# Crystals that contain boron: minimum direct gap and effective electron mass

The table lists the minimum direct gap and effective electron mass of 7 crystals that contain boron, calculated with LDA in CP2K. All structures had been relaxed with PBEsol first. The mean atomic mass follows directly from the formula.

| crystal | minimum direct gap (eV) | mean atomic mass (u) | electron mass (mₑ) |
|---|---|---|---|
| Y2GaBN4 (P3m1) | 1.2 | 39.30 | 0.16 |
| YGa4BN6 (P3m1) | 1.8 | 38.55 | 0.23 |
| AlB2BiO6 (C2) | 4.2 | 35.36 | 0.84 |
| Y3Sc2B3N8 (Pm) | 0.9 | 31.32 | 0.44 |
| YSc2B3N6 (C2) | 2.2 | 24.61 | 0.84 |
| Al2InB3N6 (Cm) | 1.9 | 23.77 | 0.45 |
| Sc2Al3B3N8 (Pm) | 2.1 | 19.71 | 1.17 |

Crystals with a larger effective electron mass mostly have a larger minimum direct gap as well. The trend fails for Sc2Al3B3N8 against AlB2BiO6. With the larger effective electron mass (1.17 mₑ against 0.84 mₑ), Sc2Al3B3N8 has the smaller minimum direct gap (2.1 eV against 4.2 eV). The minimum direct gap ranges from 0.9 eV for Y3Sc2B3N8 to 4.2 eV for AlB2BiO6. The 4 crystals that contain yttrium average 1.5 eV in minimum direct gap, the others 2.7 eV.